Computed mean nearest-neighbour distance and effective electron mass for crystals that contain oxygen

The table below lists the mean nearest-neighbour distance and effective electron mass of 8 crystals that contain oxygen, all calculated with LDA in Quantum ESPRESSO.

| crystal | mean nearest-neighbour distance (Å) | electron mass (mₑ) |
|---|---|---|
| SiO2 (I4_1/amd) | 1.753 | 0.446 |
| CaMgSi2O6 (C2/c) | 1.720 | 0.452 |
| HfO2 (I4_1/amd) | 2.040 | 0.578 |
| Sc2AlGaO6 (Cm) | 1.890 | 0.581 |
| CaTiO3 (P4mm) | 1.956 | 0.604 |
| TiO2 (fluorite) | 2.052 | 0.631 |
| Sc3GaO6 (R3) | 1.989 | 1.778 |
| La2MgHfO6 (R-3) | 2.104 | 2.024 |

The mean nearest-neighbour distance and the effective electron mass tend to rise together: where the mean nearest-neighbour distance is larger, the effective electron mass is mostly larger too. This is not without exceptions. HfO2, whose mean nearest-neighbour distance of 2.040 Å is larger than that of CaTiO3 (1.956 Å), has an effective electron mass of 0.578 mₑ, which is smaller than the 0.604 mₑ of CaTiO3.